### Table of density of states near the Fermi level and defect formation energy for point defects in crystals that contain aluminium

The following table summarises the density of states near the Fermi level and defect formation energy of 11 point defects in crystals that contain aluminium, each calculated with PBE as implemented in VASP 6.6.1.

| crystal | crystal structure | defect | DOS within 0.4 eV of the Fermi level (states/eV per atom) | defect formation energy (eV) |
|---|---|---|---|---|
| NbAlMoC | P-6m2 | C interstitial, cell of 33 atoms | 0.470 | 0.771 |
| LaAlGe | I4_1md | Ge-on-Al antisite, cell of 30 atoms | 0.370 | 0.270 |
| Sc3AlC | Pm-3m | Al-on-C antisite, cell of 40 atoms | 0.500 | 6.186 |
| Al2RuB6 | R-3m | B vacancy, cell of 35 atoms | 0.249 | −0.013 |
| TaNbAl6 | P4/mmm | Nb-on-Ta antisite, cell of 32 atoms | 0.166 | −0.439 |
| Ti2AlCu | Pmmm | Cu vacancy, cell of 31 atoms | 1.045 | 2.022 |
| Ti2AlC | P6_3/mmc | Al-on-C antisite, cell of 32 atoms | 0.492 | 6.043 |
| AlIr | P3m1 | Ir vacancy (site 2 of 4), −3% biaxial strain in the (0001) plane, cell of 31 atoms | 0.543 | 0.357 |
| ZrHfAl4C5 | R3m | Hf-on-Al antisite (site 2 of 4), cell of 33 atoms | 0.114 | −0.480 |
| AlGaAsN | P3m1 | Al interstitial, cell of 37 atoms | 0.147 | −2.050 |
| Al4Cu3 | C2/m | Al-on-Cu antisite (next to 7 Al and 5 Cu), cell of 35 atoms | 0.340 | 0.204 |

The highest density of states near the Fermi level in the table belongs to the Cu vacancy in Ti2AlCu, with 1.045 states/eV per atom, and the lowest density of states near the Fermi level to the Hf-on-Al antisite in ZrHfAl4C5, with 0.114 states/eV per atom. Looking down the table, one sees that the density of states near the Fermi level mostly follows the defect formation energy: crystals with a higher defect formation energy usually have a higher density of states near the Fermi level. A comparison of the Al-on-C antisite in Sc3AlC with the Cu vacancy in Ti2AlCu runs against this tendency: the Al-on-C antisite in Sc3AlC has a higher defect formation energy (6.186 eV against 2.022 eV), and yet its density of states near the Fermi level, 0.500 states/eV per atom, is lower than the 1.045 states/eV per atom of the Cu vacancy in Ti2AlCu.

Each defect is neutral, and its energy is computed for atoms exchanged with the pure elements.